# Films with (100) faces: electron affinity and minimum direct gap

The table lists electron affinity and minimum direct gap for 7 films with (100) faces, calculated with HSE06 in VASP. The calculations use structures relaxed previously with LDA.

```json
[
  {"crystal": "Zr2Hf3O10(100)", "crystal structure": "–", "film": "9 Å, Zr at the surface", "electron affinity (eV)": 1.491, "minimum direct gap (eV)": 4.47},
  {"crystal": "SiSn(100)", "crystal structure": "Pmma", "film": "8.3 Å, H-capped", "electron affinity (eV)": 3.163, "minimum direct gap (eV)": 1.72},
  {"crystal": "GaInSb2(100)", "crystal structure": "Pmn2_1", "film": "4.4 Å", "electron affinity (eV)": 3.514, "minimum direct gap (eV)": 1.90},
  {"crystal": "In3SbAsP(100)", "crystal structure": "Imm2", "film": "8.6 Å", "electron affinity (eV)": 3.643, "minimum direct gap (eV)": 1.40},
  {"crystal": "Ga2S3(100)", "crystal structure": "Imm2", "film": "5.4 Å", "electron affinity (eV)": 3.806, "minimum direct gap (eV)": 3.09},
  {"crystal": "Bi2Se3(100)", "crystal structure": "Pnma", "film": "17.5 Å", "electron affinity (eV)": 4.141, "minimum direct gap (eV)": 1.59},
  {"crystal": "ScIn3Te4(100)", "crystal structure": "–", "film": "8 Å, Te at the surface", "electron affinity (eV)": 4.309, "minimum direct gap (eV)": 1.07}
]
```

Sorting by minimum direct gap roughly reverses the order by electron affinity, with smaller electron affinities mostly among crystals of larger minimum direct gap. An exception: Ga2S3(100) has a larger minimum direct gap than SiSn(100) (3.09 eV against 1.72 eV), yet its electron affinity is larger (3.806 eV against 3.163 eV).

The largest minimum direct gap belongs to Zr2Hf3O10(100), at 4.47 eV, and the smallest minimum direct gap to ScIn3Te4(100), at 1.07 eV. If the table is split, the 3 crystals that contain indium come to a mean minimum direct gap of 1.46 eV, the rest to 2.72 eV.